Let me start with what is in the table: 16 crystals of space group P4/mmm that contain oxygen and their formation energy and density, each value from a GPAW 26.7.0 calculation with PBE.

```
crystal	formation energy (eV/atom)	density (g/cm³)
Mg2ZrTiO6	-2.4768	3.76
Ba2ScNbO6	-3.0597	5.90
MoSeO6	-0.8330	4.22
Sr2TiPbO6	-2.3185	6.28
La2AlBiO6	-2.2942	7.00
Sr2TaAlO6	-2.9873	6.41
KLaNb2O6	-2.7492	5.75
Ba2ZrNbO6	-3.0444	6.34
ZrSnPb2O6	-1.8977	8.39
TiMnPb2O6	-1.7951	8.42
ZnCdO2	-1.0384	7.26
SrPdO2	-1.5721	6.42
CaTiTeO2	-1.9071	4.49
ZnSn3O4	-0.9564	5.55
Ba2NbAlO6	-2.8589	6.17
TiPbSeO2	-1.5699	7.21
```

As for density and formation energy, I can't see a clear link between them in these numbers.